### Crystals that contain molybdenum, maximum zone-centre phonon frequency without LO shift and formation energy from calculation

For 8 crystals that contain molybdenum, the maximum zone-centre phonon frequency without LO shift and formation energy given below were calculated with PBE using SIESTA. Mean atomic masses derive from the formulas, not from the calculations.

| crystal | structure | mean atomic mass (u) | max. phonon at Γ, no LO shift (cm⁻¹) | formation energy (eV/atom) |
|---|---|---|---|---|
| Ti5MoC6 | C2/m | 34 | 722.4 | −0.8339 |
| TiMoN2 | P-3m1 | 43 | 592.8 | −1.1872 |
| W2MoSi6 | C222 | 70 | 418.9 | −0.3370 |
| AlMo3 | P4/mmm | 79 | 334.3 | 0.0181 |
| CrMoN2 | Pmm2 | 44 | 625.0 | −0.6116 |
| WMo2Si6 | C222 | 60 | 417.1 | −0.3961 |
| WMoO6 | P4/mmm | 47 | 899.2 | −1.9885 |
| RuMoSi | half-Heusler | 75 | 310.9 | −0.2127 |

The highest maximum zone-centre phonon frequency without LO shift, 899.2 cm⁻¹, belongs to WMoO6, the lowest, 310.9 cm⁻¹, to RuMoSi. In most cases the maximum zone-centre phonon frequency without LO shift is lower where the formation energy is higher. Ti5MoC6 departs from this: its formation energy is higher than that of TiMoN2 (−0.8339 eV/atom against −1.1872 eV/atom), yet its maximum zone-centre phonon frequency without LO shift is higher (722.4 cm⁻¹ against 592.8 cm⁻¹). The mean maximum zone-centre phonon frequency without LO shift is 382.3 cm⁻¹ for the 3 crystals that contain silicon and 634.7 cm⁻¹ for the remainder.